**Density, Poisson's ratio and volume per atom of crystals of two elements: calculated values**

The following table holds the density, Poisson's ratio and volume per atom of 6 crystals of two elements. The values come from calculations in CP2K 2026.2 with revPBE+D3(BJ).

| crystal | structure | density (g/cm³) | Poisson's ratio | volume per atom (Å³) |
|---|---|---|---|---|
| BN | wurtzite | 3.5 | 0.11 | 5.8 |
| AlN | wurtzite | 3.3 | 0.24 | 10.2 |
| GaN | wurtzite | 6.0 | 0.26 | 11.6 |
| InSe | P6_3/mmc | 5.5 | 0.28 | 29.0 |
| InN | wurtzite | 6.7 | 0.33 | 15.9 |
| CdSe | zinc blende | 5.6 | 0.39 | 28.4 |

In the table, the Poisson's ratio of CdSe (0.39) is the highest, and that of BN (0.11) the lowest. Across the table, the volume per atom mostly increases with the Poisson's ratio. Compared with InSe, InN has a higher Poisson's ratio (0.33 against 0.28) but a volume per atom that is smaller (15.9 Å³ against 29.0 Å³). This pair runs against the tendency. In the series BN 0.11, AlN 0.24, GaN 0.26, InN 0.33, one element moves down a group of the periodic table, and the Poisson's ratio rises at every step.